# Computed surface energy, ionisation energy, mean nearest-neighbour distance and electron affinity for films that contain scandium

The table below lists the calculated surface energy, ionisation energy, mean nearest-neighbour distance and electron affinity of 6 films that contain scandium. All values were obtained with LDA in the unnamed code.

```
crystal,crystal structure,film,surface energy (J/m²),ionisation energy (eV),mean nearest-neighbour distance (Å),electron affinity (eV)
La2YScO6(010),Cm,7.5 Å,1.05,4.58,2.1006,1.5
Y2ScInN4(11-20),R-3m,6.7 Å,2.22,3.84,2.1348,2.8
YSc2In2N5(010),Imm2,6.9 Å,1.15,4.22,2.2399,3.4
ScInO3(0001),R-3,4.7 Å,1.49,5.67,1.9920,3.5
ScInCdO4(11-20),R3m,8.5 Å,1.21,5.76,2.0558,4.2
Sc2SeS2(100),I-4m2,5.7 Å,0.65,5.56,2.4099,5.5
```

The values of the ionisation energy span from 3.84 eV, found for Y2ScInN4(11-20), to 5.76 eV, found for ScInCdO4(11-20). In general, the electron affinity is larger where the ionisation energy is higher, although the trend is not strict. Compare La2YScO6(010) with Y2ScInN4(11-20). The ionisation energy is higher for La2YScO6(010) (4.58 eV against 3.84 eV), but the electron affinity of La2YScO6(010) is smaller (1.5 eV against 2.8 eV).